For 9 point defects in crystals that contain silicon, the following table gives the distance to the site's neighbours and change in volume per atom as calculated with PET-OMat-S in UPET.

```
crystal   crystal structure                                                               defect  mean distance to neighbours (Å)  change in volume (%)
SiO2                 rutile                                                                25% N                             1.83                  2.91
PdPt3Si2               C222                                                               25% As                             2.57                  3.17
Si3Sn                   R3m                                           Sb-doped, cell of 32 atoms                             2.72                  2.13
Si11Ge3                Imm2                                                              4.55% B                             2.09                 -2.99
CoSi              CsCl type                                                             6.25% Pt                             2.53                  2.35
SiGe3                  P3m1                                                             1.85% As                             2.53                  0.15
SiC                    Imm2  P-doped, +2.25% biaxial strain in the (110) plane, cell of 32 atoms                             2.18                  1.39
NiRuSi2                P2_1                                                             12.5% Ir                             2.67                  0.23
Si                     C2/m                                           Ga-doped, cell of 32 atoms                             2.42                  0.75
```

Of all the crystals in the table, Sb-doped Si3Sn has the largest distance to the site's neighbours at 2.72 Å, while SiO2 with 25% N has the smallest distance to the site's neighbours at 1.83 Å. For these crystals, the distance to the site's neighbours and the change in volume per atom appear to vary independently of each other.